For each of 13 silicon-doped crystals, the table gives change in volume per atom and substitution energy. The values come from calculations with SevenNet-l3i5, carried out in SevenNet.

```
crystal      crystal structure                                                                defect  change in volume (%)  substitution energy (eV)
FeCo                 CsCl type                                            Si-doped, cell of 32 atoms                  -2.9                    -1.826
NiPdGe                  P4/nmm                                            Si-doped, cell of 24 atoms                  -1.0                    -0.644
AlIn5N6                   P3m1                                            Si-doped, cell of 36 atoms                   3.2                     2.853
AlTlF4                  I4/mcm                                            Si-doped, cell of 24 atoms                   2.9                     2.879
AlCuTe2                  I-42d                                            Si-doped, cell of 32 atoms                  -0.4                     1.436
GaInP2                  Pmn2_1  Si-doped, −2.25% biaxial strain in the (001) plane, cell of 32 atoms                  -0.3                     0.352
YSc4N5                    R-3m                                            Si-doped, cell of 30 atoms                   3.9                     5.099
InAlN2                    P3m1                                            Si-doped, cell of 32 atoms                   0.0                     0.950
Hf2InC                P6_3/mmc                                            Si-doped, cell of 32 atoms                   3.1                     2.010
SrCu2Sb2                  Cmme                                            Si-doped, cell of 30 atoms                  -1.7                     0.172
GaCo                 CsCl type                                            Si-doped, cell of 32 atoms                  -0.5                    -0.663
Sb                        R-3m                                            Si-doped, cell of 32 atoms                  -1.5                     0.945
Al4Ga2Sb5As               P3m1                                            Si-doped, cell of 48 atoms                  -0.3                     0.855
```

Crystals with a larger change in volume per atom tend to have a higher substitution energy. Against the trend, Si-doped GaInP2, although its change in volume per atom (-0.3 %) is larger than that of Si-doped Sb (-1.5 %), has a substitution energy of 0.352 eV, which is lower than the 0.945 eV of Si-doped Sb. The largest change in volume per atom in the table belongs to Si-doped YSc4N5 (3.9 %), the smallest change in volume per atom to Si-doped FeCo (-2.9 %).

The defects are neutral. Their energies refer to atoms exchanged with the pure elements.